## Computed values of c-axis product of resistivity and mean free path, density and basal-plane Drude plasma energy in crystals of space group I4mm

VASP 6.6.1 was used with PBEsol to calculate c-axis product of resistivity and mean free path, density and basal-plane Drude plasma energy. The calculations cover 7 crystals of space group I4mm. The table below gives the results.

```
crystal,c-axis product of resistivity and mean free path (×10⁻¹⁶ Ω m²),density (g/cm³),basal-plane Drude plasma energy (eV)
LaFeGe3,13.544,7.496,2.7
CdRhGe3,29.872,7.914,6.2
AlCoAg,12.218,8.011,4.5
MgGa3Pt,19.788,8.117,7.0
NiCuRu,8.494,10.460,5.9
CoNiRu,7.639,10.657,6.5
CoRhRu,7.032,11.784,7.5
```

The data show an inverse tendency. A larger c-axis product of resistivity and mean free path generally comes with a lower density. Compare CdRhGe3 with LaFeGe3. The c-axis product of resistivity and mean free path is 29.872 ×10⁻¹⁶ Ω m² for CdRhGe3 and 13.544 ×10⁻¹⁶ Ω m² for LaFeGe3, so it is larger for CdRhGe3. The density is 7.914 g/cm³ for CdRhGe3 and 7.496 g/cm³ for LaFeGe3, which is higher for CdRhGe3. The density is highest for CoRhRu (11.784 g/cm³) and lowest for LaFeGe3 (7.496 g/cm³).